## Worked example with films that contain sulfur: surface energy, mean nearest-neighbour distance, electron affinity and ionisation energy

The table below lists the surface energy, mean nearest-neighbour distance, electron affinity and ionisation energy of 12 films that contain sulfur, all calculated with PBE in SIESTA.

| crystal | crystal structure | film | surface energy (J/m²) | mean nearest-neighbour distance (Å) | electron affinity (eV) | ionisation energy (eV) |
|---|---|---|---|---|---|---|
| KCrS2(11-20) | R-3m | 5.4 Å | 0.61 | 2.508 | 2.81 | 2.922 |
| NaS(10-10) | P-62m | 11.0 Å | 0.48 | 2.488 | 3.45 | 3.579 |
| Sr2SO(11-20) | R-3m | 7.8 Å | 0.69 | 2.511 | 1.28 | 3.783 |
| Na2S(110) | antifluorite | 7.0 Å | 0.45 | 2.792 | 2.05 | 4.076 |
| Pb2TeS(110) | P4/mmm | 9.5 Å | 0.20 | 3.027 | 4.02 | 4.404 |
| Pb2SeS(11-20) | R-3m | 8.6 Å | 0.33 | 2.827 | 3.29 | 4.545 |
| Bi2SO2(101) | I4/mmm | 11.1 Å | 0.43 | 2.379 | 3.06 | 4.560 |
| MgMnS2(010) | Cm | 7.3 Å | 0.59 | 2.420 | 4.25 | 4.973 |
| LiCuS(11-20) | P6_3/mmc | 7.8 Å | 0.49 | 2.315 | 3.24 | 5.548 |
| CdZnS2(11-20) | R3m | 5.9 Å | 0.46 | 2.380 | 3.63 | 5.834 |
| ZnS(110) | zinc blende | 7.7 Å | 0.48 | 2.324 | 3.56 | 6.228 |
| MgZn4S5(11-20) | R3m | 3.9 Å | 0.43 | 2.304 | 2.79 | 6.245 |

Next, compare ionisation energy and mean nearest-neighbour distance. In this table, a higher ionisation energy usually goes along with a smaller mean nearest-neighbour distance. Exceptions do occur, such as Pb2TeS(110) compared with KCrS2(11-20). With 4.404 eV against 2.922 eV, Pb2TeS(110) has the higher ionisation energy, but its mean nearest-neighbour distance (3.027 Å) is larger than that of KCrS2(11-20) (2.508 Å). Splitting the table into two groups helps. Those that contain zinc, 3 crystals in all, average 6.102 eV in ionisation energy, compared with 4.266 eV for the rest. The highest ionisation energy belongs to MgZn4S5(11-20), at 6.245 eV. At the other end sits KCrS2(11-20), whose ionisation energy of 2.922 eV is the lowest in the table.